WC calculations performed in Quantum ESPRESSO provide the density, lattice parameter a and band gap of the 9 crystals of space group P-3m1 that contain oxygen collected here.

```json
[
  {"crystal": "ScGaCu2O4", "density (g/cm³)": 5.403, "a (Å)": 3.09, "band gap (eV)": 1.0},
  {"crystal": "GaInCu2O4", "density (g/cm³)": 6.370, "a (Å)": 3.13, "band gap (eV)": 0.5},
  {"crystal": "Mg3SeO2", "density (g/cm³)": 3.982, "a (Å)": 3.28, "band gap (eV)": 0.0},
  {"crystal": "Cd3SeO2", "density (g/cm³)": 7.810, "a (Å)": 3.54, "band gap (eV)": 0.0},
  {"crystal": "Ca3SeO2", "density (g/cm³)": 3.773, "a (Å)": 3.61, "band gap (eV)": 1.1},
  {"crystal": "Y2O3", "density (g/cm³)": 5.652, "a (Å)": 3.64, "band gap (eV)": 4.1},
  {"crystal": "Sr3SeO2", "density (g/cm³)": 5.035, "a (Å)": 3.85, "band gap (eV)": 1.5},
  {"crystal": "La2O3", "density (g/cm³)": 6.743, "a (Å)": 3.91, "band gap (eV)": 3.8},
  {"crystal": "Ba3SeO2", "density (g/cm³)": 5.795, "a (Å)": 4.11, "band gap (eV)": 1.3}
]
```

Replacing one element successively by those below it in its group does not shift the band gap consistently in one direction (Mg3SeO2 0.0 eV, Ca3SeO2 1.1 eV, Sr3SeO2 1.5 eV, Ba3SeO2 1.3 eV). A larger band gap is, for most entries, accompanied by a larger lattice parameter a. Y2O3 and Ba3SeO2 run counter to this tendency. With 4.1 eV, Y2O3 has a larger band gap than Ba3SeO2 with 1.3 eV, but a smaller lattice parameter a: 3.64 Å compared with 4.11 Å. The comparison of ScGaCu2O4 with Cd3SeO2 also departs from the trend. Although the band gap of ScGaCu2O4 is larger (1.0 eV compared with 0.0 eV), its lattice parameter a of 3.09 Å is smaller than the 3.54 Å found for Cd3SeO2. Averaged over the 5 crystals that contain selenium, the band gap is 0.8 eV. For the remaining crystals the mean is 2.3 eV.